**Lattice parameter a and Young's modulus for a set of crystals of space group R3**

Given below are lattice parameter a and Young's modulus of 13 crystals of space group R3, as calculated with SevenNet-l3i5+D3(BJ) using SevenNet 0.13.0. Calculations like these leave open whether all of the crystals can be made. Some of them are only known on paper.

| crystal | a (Å) | Young's modulus (GPa) |
|---|---|---|
| Co4SiGe3 | 6.4344 | 184.3 |
| ScAl3O6 | 4.9236 | 297.0 |
| La5AlO9 | 6.5319 | 52.7 |
| ZnCdGe2O6 | 5.1952 | 225.2 |
| Sc2GaInO6 | 5.3176 | 184.8 |
| Ga3SbO6 | 5.2671 | 160.9 |
| Mg2TiGeO6 | 5.0391 | 217.3 |
| AlGaBi2O6 | 5.4490 | 174.9 |
| Y2AlGa3In2O12 | 5.3635 | 180.8 |
| LaYI6 | 7.5603 | 13.9 |
| MgCdSn2O6 | 5.4272 | 153.3 |
| Al5GaN6 | 5.4051 | 283.5 |
| LaYScAlO6 | 5.6291 | 171.7 |

A tendency is seen: as the Young's modulus rises, the lattice parameter a mostly falls. Compare Co4SiGe3 (Young's modulus 184.3 GPa, lattice parameter a 6.4344 Å) with Ga3SbO6 (Young's modulus 160.9 GPa, lattice parameter a 5.2671 Å). Co4SiGe3 has the higher Young's modulus, yet the larger lattice parameter a. A further exception is found for Al5GaN6 and Sc2GaInO6: Al5GaN6 has the higher Young's modulus (283.5 GPa against 184.8 GPa), yet its lattice parameter a is larger than that of Sc2GaInO6 (5.4051 Å against 5.3176 Å). Of all entries, LaYI6 has the largest lattice parameter a (7.5603 Å) and ScAl3O6 the smallest (4.9236 Å).